## Crystals of four elements compared by elastic constant C11 and Young's modulus

Below are the elastic constant C11 and Young's modulus of 11 crystals of four elements. Each value comes from a PBEsol+U calculation carried out in the unnamed plane-wave code.

| crystal | C11 (GPa) | Young's modulus (GPa) |
|---|---|---|
| Mg3Zn2CdSe6 (P31m) | 79 | 47.51 |
| Mg3Zn2CdO6 (P31m) | 181 | 104.45 |
| HfTiPb2O6 (P4mm) | 261 | 124.51 |
| KLaZr2O6 (P4/mmm) | 310 | 220.91 |
| KLaSn2O6 (P4/mmm) | 294 | 222.34 |
| Ba2ZrSnO6 (P4/mmm) | 302 | 241.26 |
| Ba2ZrHfO6 (P4/mmm) | 334 | 254.00 |
| BaCaHf2O6 (Fm-3m) | 359 | 254.48 |
| Ba2ZrTiO6 (P4/mmm) | 318 | 261.44 |
| Sr2HfGeO6 (Fm-3m) | 333 | 269.00 |
| Sr2TiGeO6 (Fm-3m) | 328 | 295.88 |

Of the crystals in the table, Sr2TiGeO6 has the highest Young's modulus, at 295.88 GPa, while Mg3Zn2CdSe6 has the lowest, at 47.51 GPa. The Young's modulus and the elastic constant C11 largely go together: a higher Young's modulus usually comes with a higher elastic constant C11. Sr2TiGeO6 and BaCaHf2O6 provide a counterexample. The Young's modulus of Sr2TiGeO6 is higher (295.88 GPa against 254.48 GPa), but the elastic constant C11 of Sr2TiGeO6 is lower (328 GPa against 359 GPa).